Results for lithium-doped crystals that contain oxygen: change in volume per atom and distance to the site's neighbours

For 12 lithium-doped crystals that contain oxygen, the table gives the change in volume per atom and distance to the site's neighbours, all calculated in VASP at the PBEsol level.

| crystal | crystal structure | defect | change in volume (%) | mean distance to neighbours (Å) |
|---|---|---|---|---|
| BaNaSrClO6 | F-43m | Li-doped, cell of 40 atoms | -1.240 | 2.21 |
| Mg3ZnO4 | Pmm2 | Li-doped, +0.75% biaxial strain in the (010) plane, cell of 32 atoms | -0.935 | 2.10 |
| MgZnCd2O4 | P3m1 | Li-doped, cell of 32 atoms | -0.585 | 2.05 |
| Mg2ZnCdO4 | Pm | Li-doped, −1% biaxial strain in the (001) plane, cell of 32 atoms | -0.129 | 2.04 |
| MgScGaO4 | R3m | Li-doped, cell of 28 atoms | -0.338 | 1.98 |
| Cr2CoO4 | spinel | Li-doped, cell of 28 atoms | -0.903 | 1.98 |
| ZnNi2O4 | I4_1/a | Li-doped, cell of 28 atoms | -1.023 | 1.97 |
| ZnAlGaO4 | Imma | Li-doped, cell of 28 atoms | -0.507 | 1.97 |
| Zn2Al3GaO8 | R-3m | Li-doped, cell of 28 atoms | -0.526 | 1.97 |
| MgCr2O4 | I4_1/amd | Li-doped, cell of 28 atoms | -1.359 | 1.96 |
| Na3ClO | Pm-3m | Li-doped, cell of 40 atoms | -1.422 | 1.92 |
| BeO | P4_2/mnm | Li-doped, cell of 32 atoms | 2.045 | 1.83 |

Knowing the distance to the site's neighbours of a crystal here doesn't tell you much about its change in volume per atom. Among these, Li-doped BaNaSrClO6 has the largest distance to the site's neighbours (2.21 Å) and Li-doped BeO has the smallest distance to the site's neighbours (1.83 Å).